Calculated effective electron mass and minimum direct gap of crystals of three elements

Calculations with mBJ in VASP provide the effective electron mass and minimum direct gap of 9 crystals of three elements, which are set out in the table below. The calculations start from crystal structures that had already been relaxed with PBE. Whereas the other quantities were calculated, the mean atomic mass is obtained directly from the formula of each crystal.

```
crystal           electron mass (mₑ)  minimum direct gap (eV)  mean atomic mass (u)
GaInP2 (R3m)                   0.144                     1.50                 61.62
Mg2ZnO3 (P-3m1)                0.402                     4.87                 27.00
Zr3Hf2O10 (R-3m)               1.402                     4.95                 52.71
CuAgCl2 (P4/mmm)               0.375                     1.73                 60.58
NaLi3H4 (Pmmm)                 0.538                     5.78                  5.98
Lu2Si2O7 (C2/m)                0.507                     7.46                 47.10
LiAgF2 (P3m1)                  1.166                     3.73                 38.20
MgZnO2 (Pmn2_1)                0.414                     3.45                 30.42
Zn3Cd4Te7 (Imm2)               0.148                     1.79                109.93
```

Of all the crystals listed, Lu2Si2O7 shows the largest minimum direct gap (7.46 eV), while the smallest minimum direct gap belongs to GaInP2 (1.50 eV). Looking across the table, the minimum direct gap is mostly larger where the effective electron mass is larger, even if this does not hold for every pair of crystals. Zr3Hf2O10 runs against this tendency: its effective electron mass of 1.402 mₑ is larger than that of Lu2Si2O7 (0.507 mₑ), yet its minimum direct gap, 4.95 eV, is smaller than the 7.46 eV found for Lu2Si2O7.